Calculated defect formation energy and density of states near the Fermi level across point defects in crystals that contain nickel

Here we have 12 point defects in crystals that contain nickel. Their defect formation energy and density of states near the Fermi level were computed with PBE, using CP2K 2026.2.

```json
[
  {"crystal": "LaNiSi", "crystal structure": "I4_1md", "defect": "La interstitial, cell of 31 atoms", "defect formation energy (eV)": 3.2, "DOS within 0.4 eV of the Fermi level (states/eV per atom)": 0.74},
  {"crystal": "CoNiSi4", "crystal structure": "I4_1/amd", "defect": "Ni vacancy, cell of 23 atoms", "defect formation energy (eV)": 2.5, "DOS within 0.4 eV of the Fermi level (states/eV per atom)": 0.25},
  {"crystal": "NiPtSi", "crystal structure": "I-4m2", "defect": "Pt vacancy, cell of 23 atoms", "defect formation energy (eV)": 2.4, "DOS within 0.4 eV of the Fermi level (states/eV per atom)": 0.47},
  {"crystal": "LaNi2P2", "crystal structure": "I4/mmm", "defect": "P vacancy, cell of 24 atoms", "defect formation energy (eV)": 2.3, "DOS within 0.4 eV of the Fermi level (states/eV per atom)": 0.53},
  {"crystal": "LuNi4Sn", "crystal structure": "F-43m", "defect": "Lu vacancy, cell of 23 atoms", "defect formation energy (eV)": 2.2, "DOS within 0.4 eV of the Fermi level (states/eV per atom)": 0.92},
  {"crystal": "NiSi2", "crystal structure": "fluorite", "defect": "Si-on-Ni antisite, cell of 24 atoms", "defect formation energy (eV)": 1.8, "DOS within 0.4 eV of the Fermi level (states/eV per atom)": 0.29},
  {"crystal": "NiPdSi2", "crystal structure": "P2_1/m", "defect": "Ni vacancy, cell of 31 atoms", "defect formation energy (eV)": 1.7, "DOS within 0.4 eV of the Fermi level (states/eV per atom)": 0.32},
  {"crystal": "NiSb2", "crystal structure": "Pnnm", "defect": "Sb vacancy, cell of 23 atoms", "defect formation energy (eV)": 1.5, "DOS within 0.4 eV of the Fermi level (states/eV per atom)": 0.50},
  {"crystal": "TiAl3Ni2", "crystal structure": "P-3m1", "defect": "Ni vacancy, cell of 23 atoms", "defect formation energy (eV)": 1.5, "DOS within 0.4 eV of the Fermi level (states/eV per atom)": 0.76},
  {"crystal": "Ni2B", "crystal structure": "I4/mcm", "defect": "B vacancy, cell of 23 atoms", "defect formation energy (eV)": 1.2, "DOS within 0.4 eV of the Fermi level (states/eV per atom)": 0.76},
  {"crystal": "Al3NiCu2", "crystal structure": "P2/m", "defect": "Cu-on-Ni antisite, cell of 24 atoms", "defect formation energy (eV)": 1.2, "DOS within 0.4 eV of the Fermi level (states/eV per atom)": 0.22},
  {"crystal": "NiSbTe4", "crystal structure": "P2/m", "defect": "Sb-on-Ni antisite, cell of 24 atoms", "defect formation energy (eV)": 0.5, "DOS within 0.4 eV of the Fermi level (states/eV per atom)": 0.56}
]
```

For these crystals, the defect formation energy does not follow the density of states near the Fermi level in any consistent way. Looking at the density of states near the Fermi level, the Lu vacancy in LuNi4Sn sits at the top with 0.92 states/eV per atom, while the Cu-on-Ni antisite in Al3NiCu2 is at the bottom with 0.22 states/eV per atom.